Computed density and volume per atom of crystals that contain arsenic

We calculated the density and volume per atom of 19 crystals that contain arsenic. The method was PBEsol, and the program was Quantum ESPRESSO. The results fill the table below. The mean atomic mass is simply worked out from the chemical formula, not from the calculations.

| crystal | structure | density (g/cm³) | mean atomic mass (u) | volume per atom (Å³) |
|---|---|---|---|---|
| ZrIrAs | half-Heusler | 10.54 | 119 | 18.82 |
| LiRh2As | Heusler | 9.51 | 72 | 12.56 |
| Au2As3 | C2/m | 9.44 | 124 | 21.75 |
| Mo2AsP | Pmm2 | 8.25 | 74 | 14.98 |
| SrPd2AsP | P4mm | 7.26 | 81 | 18.59 |
| Nb3AsP2 | Cm | 7.15 | 69 | 16.09 |
| CrInAsO6 | P312 | 6.09 | 38 | 10.23 |
| ZnCoAsBr | R3m | 5.94 | 70 | 19.52 |
| In4As2PN | Cm | 5.71 | 82 | 23.79 |
| Ga2In2As3P | P3m1 | 5.25 | 78 | 24.72 |
| AlGa2SbAs2 | C2 | 4.92 | 73 | 24.62 |
| Cs3RbAs4O8 | Pm | 4.39 | 57 | 21.58 |
| KSnAs | P6_3mc | 4.18 | 78 | 30.80 |
| Al2In2AsP3 | Amm2 | 4.02 | 56 | 23.34 |
| Al5GaAs6 | Pmm2 | 3.96 | 55 | 22.87 |
| Ca6As2IBr3Cl2 | Pmm2 | 3.42 | 59 | 28.68 |
| Ca4SbAsSe | P3m1 | 3.23 | 62 | 32.04 |
| Na3AsS3 | R3c | 2.63 | 34 | 21.65 |
| Na3AsS4 | I-42m | 2.10 | 34 | 26.86 |

At the top for volume per atom stands Ca4SbAsSe, with 32.04 Å³. At the bottom stands CrInAsO6, with 10.23 Å³. In most cases, the crystal with the higher density has the smaller volume per atom.

Ga2In2As3P and Na3AsS3 go against the trend. The density is 5.25 g/cm³ for Ga2In2As3P and 2.63 g/cm³ for Na3AsS3. But the volume per atom is 24.72 Å³ for Ga2In2As3P and 21.65 Å³ for Na3AsS3, so it is larger for Ga2In2As3P. In Ga2In2As3P, each atom has more space than in Na3AsS3. On that basis alone, Ga2In2As3P would be the lighter material. But its atoms weigh 78 u on average, against 34 u in Na3AsS3. So Ga2In2As3P is denser. Whether all of these crystals can be made is a separate question. These calculations do not answer it. Some of the crystals are known only on paper.